**Effective hole mass and minimum direct gap of crystals of four elements**

VASP 6.6.1 calculations with mBJ give the effective hole mass and minimum direct gap listed here for 13 crystals of four elements. All geometries come from an earlier relaxation with PBEsol. The mean atomic mass is not a calculated result. It follows from the formula.

```
crystal      structure  hole mass (mₑ)  mean atomic mass (u)  minimum direct gap (eV)
Si2Ge3PbN8          C2             1.5                    42                     2.44
HfSi2SnO8         Immm             1.9                    40                     4.05
AlGaBN3           P3m1             0.7                    25                     4.20
ScAl2InO6           R3             2.9                    31                     5.50
AlGaIn2O6        P-6m2             2.6                    42                     4.21
Cd4TeSeS2         P3m1             0.4                    90                     1.18
SrZrAl2O6        I-42m             1.2                    33                     3.88
ZrTiGe2O6         I4mm             0.8                    38                     3.27
Al2GaIn2N5         R3m             0.7                    42                     1.69
YScBi2O6            R3             0.8                    65                     3.43
Hf2TiSiO8        I-4m2             6.7                    47                     4.83
Al3InCd2Se8         C2             0.5                    75                     2.67
Mg3AlGaO6          R3m             6.5                    24                     5.21
```

Effective hole mass ranges from 0.4 mₑ for Cd4TeSeS2 to 6.7 mₑ for Hf2TiSiO8. A larger minimum direct gap is mostly found in crystals whose effective hole mass is larger. Compare Si2Ge3PbN8 and AlGaBN3: the effective hole mass is larger for Si2Ge3PbN8 (1.5 mₑ, against 0.7 mₑ), but the minimum direct gap is smaller (2.44 eV, against 4.20 eV).